Maximum gap near the Fermi level and substitution energy for a set of cadmium-doped crystals

For 8 cadmium-doped crystals, the table gives maximum gap near the Fermi level and substitution energy as calculated with PBEsol in Quantum ESPRESSO.

| crystal | crystal structure | defect | max. gap near the Fermi level (eV) | substitution energy (eV) |
|---|---|---|---|---|
| LiZnN | half-Heusler | Cd-doped, cell of 48 atoms | 0.3 | 4.2 |
| ZnHgS2 | P3m1 | Cd-doped, cell of 36 atoms | 0.4 | -0.9 |
| Li3N | P6/mmm | Cd-doped, cell of 32 atoms | 0.7 | 2.2 |
| AlInCu2O4 | R-3m | Cd-doped, cell of 32 atoms | 1.0 | 1.9 |
| Zn3SeS2 | P3m1 | Cd-doped, cell of 36 atoms | 1.3 | 0.5 |
| Sc2Ga2InN5 | R3m | Cd-doped, cell of 40 atoms | 1.5 | 2.8 |
| NaHO | Pbcm | Cd-doped, cell of 24 atoms | 2.2 | 2.9 |
| MgH2O2 | – | Cd-doped, sheet, cell of 35 atoms | 2.9 | 3.8 |

The highest substitution energy in the table belongs to Cd-doped LiZnN, 4.2 eV, the lowest to Cd-doped ZnHgS2, -0.9 eV. Here the substitution energy says little about the maximum gap near the Fermi level. Averaged over the 3 crystals that contain zinc, the substitution energy is 1.3 eV, against 2.7 eV for the others.

Each defect is neutral, and its energy counts atoms as exchanged with the pure elements.